## Outward shift of the neighbours, maximum shift of a host atom and defect formation energy calculated for silicon vacancies

Here the outward shift of the neighbours, maximum shift of a host atom and defect formation energy of 10 silicon vacancies are shown. Each value was calculated in MACE, with MACE-MPA-0 as the method.

```json
[
  {"crystal": "Si2Ge2Sn", "crystal structure": "Cm", "defect": "Si vacancy (next to 3 Ge and 1 Si), cell of 29 atoms", "mean outward shift of neighbours (Å)": -0.6, "max. shift of a host atom (Å)": 2.159, "defect formation energy (eV)": 1.21},
  {"crystal": "Si5SnN8", "crystal structure": "Pm", "defect": "Si vacancy (site 2 of 5), cell of 27 atoms", "mean outward shift of neighbours (Å)": -0.1, "max. shift of a host atom (Å)": 1.535, "defect formation energy (eV)": 7.33},
  {"crystal": "Si13Ge3", "crystal structure": "Cm", "defect": "Si vacancy (site 9 of 13), cell of 31 atoms", "mean outward shift of neighbours (Å)": 0.1, "max. shift of a host atom (Å)": 0.757, "defect formation energy (eV)": 2.91},
  {"crystal": "Si5Ge2C", "crystal structure": "Pmm2", "defect": "Si vacancy (site 3 of 3), cell of 31 atoms", "mean outward shift of neighbours (Å)": -0.2, "max. shift of a host atom (Å)": 0.474, "defect formation energy (eV)": 1.22},
  {"crystal": "Y2Si2O7", "crystal structure": "C2/m", "defect": "Si vacancy, cell of 32 atoms", "mean outward shift of neighbours (Å)": 0.1, "max. shift of a host atom (Å)": 0.416, "defect formation energy (eV)": 15.24},
  {"crystal": "Si3Ge", "crystal structure": "R-3m", "defect": "Si vacancy (next to 4 Si), cell of 31 atoms", "mean outward shift of neighbours (Å)": -0.2, "max. shift of a host atom (Å)": 0.409, "defect formation energy (eV)": 2.66},
  {"crystal": "Si2Ge", "crystal structure": "C2/m", "defect": "Si vacancy (site 4 of 4), cell of 35 atoms", "mean outward shift of neighbours (Å)": -0.2, "max. shift of a host atom (Å)": 0.395, "defect formation energy (eV)": 2.64},
  {"crystal": "SiGe", "crystal structure": "R3m", "defect": "Si vacancy (site 5 of 5), cell of 29 atoms", "mean outward shift of neighbours (Å)": -0.3, "max. shift of a host atom (Å)": 0.347, "defect formation energy (eV)": 2.26},
  {"crystal": "In2Si2O7", "crystal structure": "C2/m", "defect": "Si vacancy, cell of 32 atoms", "mean outward shift of neighbours (Å)": 0.0, "max. shift of a host atom (Å)": 0.265, "defect formation energy (eV)": 14.63},
  {"crystal": "HfSiS", "crystal structure": "P4/nmm", "defect": "Si vacancy, −1% biaxial strain in the (001) plane, cell of 23 atoms", "mean outward shift of neighbours (Å)": 0.0, "max. shift of a host atom (Å)": 0.086, "defect formation energy (eV)": 1.68}
]
```

The highest defect formation energy in the table is found for the Si vacancy in Y2Si2O7 (15.24 eV), and the lowest defect formation energy for the Si vacancy in Si2Ge2Sn (1.21 eV). As a rule, crystals with a larger outward shift of the neighbours are seen to have a higher defect formation energy as well, although there are exceptions. An exception to this tendency is formed by the Si vacancy in HfSiS and the Si vacancy in Si3Ge. The outward shift of the neighbours of the Si vacancy in HfSiS is larger (0.0 Å against -0.2 Å), yet its defect formation energy (1.68 eV) is lower than that of the Si vacancy in Si3Ge (2.66 eV). The defect energies are given for neutral defects, with atoms exchanged with the pure elements.